## Computed change in volume per atom and distance to the site's neighbours of point defects in crystals that contain germanium

Listed below are 7 point defects in crystals that contain germanium together with their change in volume per atom and distance to the site's neighbours. These quantities were computed with r2SCAN, and the calculations were run in VASP.

```
crystal    crystal structure                      defect  change in volume (%)  mean distance to neighbours (Å)
Y4Ge3                  I-43d                    8.33% As                -0.422                            3.077
MgGeP2                 I-42d  Bi-doped, cell of 32 atoms                 2.916                            2.671
W4Si5Ge3                Amm2                       5% Al                 0.281                            2.664
Si3Ge5Sn2               Imm2                       20% P                -3.031                            2.326
Ti3GeO8                 P2/m                     6.25% H                 0.578                            2.069
TiGeO4                  Cmmm                       25% N                 4.224                            1.985
Si2GeN4                   Pm  Al-doped, cell of 28 atoms                 0.173                            1.814
```

In the present set, the distance to the site's neighbours offers no clear indication of the change in volume per atom. A comparison of averages gives a mean change in volume per atom of -0.859 % for the 3 crystals that contain silicon, against 1.824 % for all other entries. The values of the change in volume per atom span the interval between -3.031 %, found for Si3Ge5Sn2 with 20% P, and 4.224 %, found for TiGeO4 with 25% N.